For this exercise we take 7 point defects in crystals that contain copper and tabulate their distance to the site's neighbours, change in volume per atom and substitution energy. Every value was calculated with PET-OMat-S, using UPET.

| crystal | crystal structure | defect | mean distance to neighbours (Å) | change in volume (%) | substitution energy (eV) |
|---|---|---|---|---|---|
| Cu | fcc | Cd-doped, cell of 27 atoms | 2.6340 | 2.88 | 0.537 |
| ZnCu2GeS4 | Pmn2_1 | As-doped, cell of 32 atoms | 2.3779 | 1.16 | 1.320 |
| AlCu | R-3m | Pt-doped, cell of 32 atoms | 2.7159 | 0.69 | -1.489 |
| CaCuAs | P6_3/mmc | Ge-doped, cell of 24 atoms | 2.3986 | 0.33 | 1.128 |
| ZnCu | R-3m | Al-doped, cell of 32 atoms | 2.6452 | 0.19 | -0.142 |
| Al4CuRu | I422 | Si-doped, cell of 24 atoms | 2.9644 | -0.45 | 0.304 |
| Cu2ZnSnSe4 | I-42m | Ge-doped, cell of 32 atoms | 2.4772 | -1.40 | 0.301 |

Of all the crystals listed, Si-doped Al4CuRu has the largest distance to the site's neighbours (2.9644 Å) and As-doped ZnCu2GeS4 the smallest (2.3779 Å). The substitution energy and the distance to the site's neighbours broadly move in opposite directions: the crystals with a higher substitution energy are, for the most part, those with a smaller distance to the site's neighbours. Compare Si-doped Al4CuRu with Al-doped ZnCu. The substitution energy of Si-doped Al4CuRu is higher (0.304 eV against -0.142 eV), while its distance to the site's neighbours is larger (2.9644 Å against 2.6452 Å). Taking the 3 crystals that contain zinc on their own, we find a mean distance to the site's neighbours of 2.5001 Å. For the remainder the mean is 2.6782 Å.

All defects are taken as neutral, with energies referred to atoms exchanged with the pure elements.